Here are change in volume per atom and distance to the site's neighbours for 11 mercury-doped crystals. All values come from Stillinger-Weber calculations run in LAMMPS 22 Jul 2025.

| crystal | crystal structure | defect | change in volume (%) | mean distance to neighbours (Å) |
|---|---|---|---|---|
| ZnCd3Se4 | P-43m | Hg-doped, cell of 32 atoms | 1.264 | 2.6269 |
| CdSe | zinc blende | Hg-doped, cell of 32 atoms | 0.119 | 2.6295 |
| Cd6TeSe5 | R3 | Hg-doped, cell of 24 atoms | 0.081 | 2.6663 |
| Cd2SeS | P3m1 | Hg-doped, −2.4% biaxial strain in the (0001) plane, cell of 36 atoms | 0.073 | 2.5805 |
| CdS | wurtzite | Hg-doped, cell of 36 atoms | 0.067 | 2.5333 |
| Cd4Te3Se | R3m | Hg-doped, cell of 32 atoms | 0.029 | 2.7375 |
| Zn4CdTe4Se | Imm2 | Hg-doped, cell of 50 atoms | -0.002 | 2.7053 |
| ZnCdTe2 | P3m1 | Hg-doped, cell of 48 atoms | -0.036 | 2.7683 |
| CdTe | wurtzite | Hg-doped, cell of 36 atoms | -0.036 | 2.7996 |
| ZnCd2Te3 | P3m1 | Hg-doped, cell of 24 atoms | -0.071 | 2.7771 |
| Cd2TeSe | R3m | Hg-doped, cell of 28 atoms | -0.083 | 2.7185 |

Of all crystals in the table, Hg-doped ZnCd3Se4 has the largest change in volume per atom (1.264 %) and Hg-doped Cd2TeSe the smallest change in volume per atom (-0.083 %). There is a general tendency for a larger distance to the site's neighbours to come with a smaller change in volume per atom. Hg-doped CdSe and Hg-doped CdS don't fit this. The distance to the site's neighbours of Hg-doped CdSe is larger (2.6295 Å vs. 2.5333 Å), but its change in volume per atom of 0.119 % is larger than the 0.067 % of Hg-doped CdS.